**Results for crystals of three elements: formation energy, minimum optical phonon frequency, maximum zone-centre phonon frequency without LO shift and shear modulus**

In the table, calculated values of the formation energy, minimum optical phonon frequency, maximum zone-centre phonon frequency without LO shift and shear modulus are given for 10 crystals of three elements. The calculations were performed with SIESTA at the WC level.

| crystal | structure | formation energy (eV/atom) | min. optical phonon at Γ (cm⁻¹) | max. phonon at Γ, no LO shift (cm⁻¹) | shear modulus (GPa) |
|---|---|---|---|---|---|
| SrLi4N2 | I4_1/amd | -0.649 | 72 | 748.2 | 31.64 |
| ScAlO3 | R-3 | -3.406 | 235 | 692.2 | 100.35 |
| TiCuO2 | R-3m | -2.080 | 117 | 681.6 | 48.23 |
| Sc3TiN4 | Pm-3m | -2.335 | 239 | 568.1 | 184.21 |
| LiPSe2 | P4/mmm | -0.438 | -334 | 378.2 | 40.20 |
| CuAsS2 | P3m1 | -0.222 | 57 | 357.9 | 32.99 |
| Mg5Cd3Se8 | P222 | -0.978 | 44 | 328.1 | 14.93 |
| CuAuI2 | P3m1 | -0.046 | 18 | 147.7 | 8.61 |
| Sn3TeSe2 | Immm | -0.430 | -41 | 128.7 | 26.96 |
| RbTlTe2 | P6_3/mmc | -0.427 | 23 | 123.4 | 8.39 |

Where the shear modulus is higher, the maximum zone-centre phonon frequency without LO shift is mostly higher too. A departure from this tendency is seen for Sc3TiN4 and SrLi4N2. Although the shear modulus of Sc3TiN4 (184.21 GPa) is higher than that of SrLi4N2 (31.64 GPa), its maximum zone-centre phonon frequency without LO shift is lower, at 568.1 cm⁻¹ against 748.2 cm⁻¹. Among the crystals listed, the shear modulus is highest for Sc3TiN4, at 184.21 GPa, and lowest for RbTlTe2, at 8.39 GPa. Negative entries in the phonon frequency table denote imaginary frequencies. Their presence indicates that the structure is unstable in the form considered.